Crystals that contain aluminium compared by electronic permittivity, birefringence, elastic constant C12 and static permittivity

Here 7 crystals that contain aluminium are set side by side by their electronic permittivity, birefringence, elastic constant C12 and static permittivity. Every value was computed with r2SCAN using the unnamed plane-wave code.

```
crystal	structure	electronic relative permittivity	birefringence, extraordinary less ordinary index	C12 (GPa)	static relative permittivity
Al2GaInO6	R3	3.67	-0.0427	172.1	12.4
MgHfAl2O6	R3	3.52	-0.0441	168.5	12.5
Y3AlO6	R3	3.86	-0.0524	149.0	15.8
Al2GaN3	P3m1	4.56	0.0359	136.7	8.7
GaAlN2	P3m1	4.76	0.0320	135.9	8.9
AlGa5N6	R3	5.18	0.0346	133.7	9.6
Al3Ga2InN6	P31m	5.00	0.0424	131.0	9.4
```

In most cases, the crystals with the higher electronic permittivity turn out to be the ones with the lower elastic constant C12. The comparison between Al2GaInO6 and MgHfAl2O6 breaks the pattern. The electronic permittivity is 3.67 for Al2GaInO6 and 3.52 for MgHfAl2O6, but the elastic constant C12 of Al2GaInO6, 172.1 GPa, is higher than the 168.5 GPa found for MgHfAl2O6. Al3Ga2InN6 has the lowest elastic constant C12 in the table (131.0 GPa), and Al2GaInO6 the highest (172.1 GPa). Among the 3 entries that contain oxygen, the mean elastic constant C12 is 163.2 GPa, while for the others it is 134.3 GPa.